In the table, calculated values of the surface energy and work function are given for 11 films that contain silicon. The calculations were performed with GPAW at the PBEsol level.

| crystal | crystal structure | film | surface energy (J/m²) | work function (eV) |
|---|---|---|---|---|
| CaMgSi(010) | Pnma | 4.4 Å | 0.971 | 2.8 |
| Y2AlSi2(100) | Immm | 8.1 Å | 1.577 | 3.7 |
| TiSi(001) | Pnma | 14.9 Å | 2.689 | 4.1 |
| VSi2(0001) | P6_222 | 6.3 Å | 2.374 | 4.2 |
| TiTaSi2Ge2(100) | C2 | 10.6 Å | 1.932 | 4.4 |
| ZrSiTe(100) | P4/nmm | 9.2 Å | 1.624 | 4.4 |
| W3Mo2Si10(100) | C2/m | 8.3 Å | 2.665 | 4.5 |
| NiSi2(11-20) | P-3m1 | 7.1 Å | 1.299 | 4.6 |
| TiSi3C4(11-20) | P3m1 | 4.7 Å | 2.617 | 4.8 |
| FePdSi4(11-20) | R-3m | 7.5 Å | 1.625 | 4.8 |
| NiSi(010) | Pmmn | 11.4 Å | 1.920 | 5.0 |

Of all entries, NiSi(010) has the largest work function and CaMgSi(010) the smallest, with 5.0 eV and 2.8 eV respectively. No systematic dependence of the surface energy on the work function can be discerned from these data.